The table below lists maximum zone-centre phonon frequency without LO shift and mean nearest-neighbour distance for 7 crystals that contain iridium. All values were calculated with PET-OMat-S in UPET 0.3.1. Not every crystal here is known to be possible to make. Some exist only on paper. Calculations of this kind do not settle that.

| crystal | structure | max. phonon at Γ, no LO shift (cm⁻¹) | mean nearest-neighbour distance (Å) |
|---|---|---|---|
| NiIrGe2 | Pmn2_1 | 273 | 2.439 |
| Al4RhIr3 | Im-3m | 336 | 2.608 |
| Mn2Ir2SiSn | Pmn2_1 | 352 | 2.522 |
| Ta3AlCo6Ir2 | Cm | 360 | 2.439 |
| Pt7IrSi6Ge2 | Pm | 396 | 2.437 |
| HfIrMo2O8 | C2/m | 712 | 2.026 |
| TaIr3O8 | Cmmm | 784 | 2.002 |

The maximum zone-centre phonon frequency without LO shift ranges from 273 cm⁻¹ for NiIrGe2 to 784 cm⁻¹ for TaIr3O8. The trend is negative. Crystals whose maximum zone-centre phonon frequency without LO shift is higher usually show a smaller mean nearest-neighbour distance. Mn2Ir2SiSn and NiIrGe2 go against this. Mn2Ir2SiSn has the higher maximum zone-centre phonon frequency without LO shift (352 cm⁻¹ against 273 cm⁻¹), yet its mean nearest-neighbour distance is larger: 2.522 Å against 2.439 Å.